### Effective hole mass and mean nearest-neighbour distance of crystals that contain magnesium

For 12 crystals that contain magnesium, the table gives the effective hole mass and mean nearest-neighbour distance as calculated with PBE in VASP 6.6.1.

\begin{tabular}{lrrr}
\hline
crystal & structure & hole mass (mₑ) & mean nearest-neighbour distance (Å) \\
\hline
BaMg2Bi2 & P-3m1 & 0.1 & 3.1053 \\
Mg3Cd3Te5Se & P3m1 & 0.3 & 2.7916 \\
Mg2Zn3Cd2HgTe8 & Cm & 0.2 & 2.7342 \\
Mg3Zn5Te8 & Pm & 0.4 & 2.6964 \\
MgZn3Te4 & Cm & 0.3 & 2.6944 \\
Mg4ZnTe3S2 & R3m & 0.4 & 2.5884 \\
MgMnSe2 & Cm & 0.4 & 2.5617 \\
MgZn3S4 & Cm & 0.5 & 2.3696 \\
MgZn5O6 & P-3m1 & 1.1 & 2.1568 \\
Mg2TiSnO6 & R3 & 1.8 & 1.9899 \\
MgTiO3 & C2/m & 2.6 & 1.9038 \\
MgBeO2 & P3m1 & 1.2 & 1.7489 \\
\hline
\end{tabular}

In most cases, a larger mean nearest-neighbour distance goes together with a smaller effective hole mass. Compare Mg3Cd3Te5Se with Mg2Zn3Cd2HgTe8: Mg3Cd3Te5Se has the larger mean nearest-neighbour distance, 2.7916 Å against 2.7342 Å, while its effective hole mass of 0.3 mₑ is larger than the 0.2 mₑ of Mg2Zn3Cd2HgTe8. For the 4 crystals that contain oxygen, the mean effective hole mass is 1.7 mₑ. For all others it is 0.3 mₑ.